Computed maximum lasting d-shell moment and maximum instantaneous d-shell moment for crystals of space group I4/mcm

Calculations with PBEsol+DMFT in w2dynamics 1.1.5 on the bands of Quantum ESPRESSO 7.5 gave the maximum lasting d-shell moment and maximum instantaneous d-shell moment of 16 crystals of space group I4/mcm, which are collected in the table below. The crystal structures had been relaxed with r2SCAN before these calculations were made. The DMFT results are for the paramagnetic state at 600 K.

```
crystal,max. lasting moment of a d shell (μB),max. instantaneous moment of a d shell (μB)
Pd2B,0.015,0.8
Ni2B,0.069,1.0
Hf2Ni,0.034,1.0
Ta2Ni,0.048,1.1
Al5Ru,0.062,1.4
CoGe2,0.097,1.4
CoSn2,0.183,1.4
Ta2Co,0.077,1.4
CoPb2,0.463,1.5
Co2B,0.456,1.5
Ti2Ni,0.247,1.7
VMo4Si2Ge,0.192,1.8
Cr2C,0.223,1.9
Cr2B,0.208,1.9
Mn2C,1.033,2.3
FePb2,2.430,2.7
```

On the whole, where the maximum lasting d-shell moment was larger, the maximum instantaneous d-shell moment was larger too. One exception was CoPb2, whose maximum lasting d-shell moment of 0.463 μB was larger than the 0.208 μB of Cr2B, while its maximum instantaneous d-shell moment, 1.5 μB, was smaller than that of Cr2B, 1.9 μB. Splitting the table gave a mean maximum instantaneous d-shell moment of 1.2 μB for the 4 crystals that contain nickel and of 1.7 μB for the others.